Below are ionisation energy, band gap and electron affinity of 9 films with (110) faces, calculated with HSE06 using VASP. Before these calculations, all structures had been relaxed with PBEsol.

```
crystal      crystal structure    film  ionisation energy (eV)  band gap (eV)  electron affinity (eV)
NaI(110)             rock salt   9.1 Å                     6.4          4.283                    2.12
CdS(110)           zinc blende   8.2 Å                     6.6          2.749                    3.87
BeTe(110)          zinc blende   7.9 Å                     5.8          2.543                    3.26
GaAs(110)          zinc blende   4.0 Å                     5.6          2.261                    3.39
Pb2SeS(110)               P4mm  12.3 Å                     4.7          1.653                    3.07
InAs(110)          zinc blende  12.9 Å                     5.2          1.242                    3.99
GaSb(110)          zinc blende  17.3 Å                     4.8          1.088                    3.75
ScInN2(110)             P4/mmm  11.4 Å                     4.2          0.912                    3.26
CdO(110)             rock salt  11.7 Å                     5.5          0.401                    5.15
```

As a rule, the entries with a higher ionisation energy are also those with a larger band gap. Compare CdO(110) with Pb2SeS(110). CdO(110) has the higher ionisation energy, 5.5 eV against 4.7 eV, and still its band gap of 0.401 eV is smaller than the 1.653 eV of Pb2SeS(110). At the top of the range in band gap stands NaI(110) with 4.283 eV. At the bottom stands CdO(110) with 0.401 eV.